For 12 crystals of space group P4/mmm that contain copper, the Fermi velocity and density of states near the Fermi level were calculated with PBE in GPAW 26.7.0 and collected in the table below. Before these calculations, all structures had been relaxed using PBEsol.

```
crystal  mean Fermi velocity (×10⁵ m/s)  DOS within 0.2 eV of the Fermi level (states/eV per atom)
Ti2CoCu                           2.740                                                       1.14
TiCu                              4.040                                                       1.13
CoCuW2                            3.821                                                       0.96
Ta2CoCu                           4.149                                                       0.91
FeCuPt2                           3.709                                                       0.74
BaMnCu2                           4.485                                                       0.66
CdCuO2                            3.523                                                       0.58
Al2CuRu                           6.600                                                       0.30
ZnNiCu2                           6.673                                                       0.27
Al2CuIr                           7.147                                                       0.27
Al2NiCu                           8.784                                                       0.22
AlCuPt2                           6.018                                                       0.19
```

No crystal in the table exceeded Ti2CoCu in density of states near the Fermi level, which came to 1.14 states/eV per atom, and none fell below AlCuPt2, at 0.19 states/eV per atom. The table showed a tendency for crystals of higher density of states near the Fermi level to have a lower Fermi velocity. Not every crystal followed this tendency. TiCu, with a density of states near the Fermi level of 1.13 states/eV per atom, had a higher density of states near the Fermi level than CdCuO2 (0.58 states/eV per atom), yet its Fermi velocity of 4.040 ×10⁵ m/s was higher than the 3.523 ×10⁵ m/s of CdCuO2. The tendency did not hold for Al2CuIr and AlCuPt2 either. Of the two, Al2CuIr had the higher density of states near the Fermi level (0.27 states/eV per atom, against 0.19 states/eV per atom for AlCuPt2), and yet the Fermi velocity of Al2CuIr, 7.147 ×10⁵ m/s, was higher than the 6.018 ×10⁵ m/s of AlCuPt2. Averaged over the 4 crystals that contain aluminium, the density of states near the Fermi level was 0.24 states/eV per atom, and over the rest 0.80 states/eV per atom.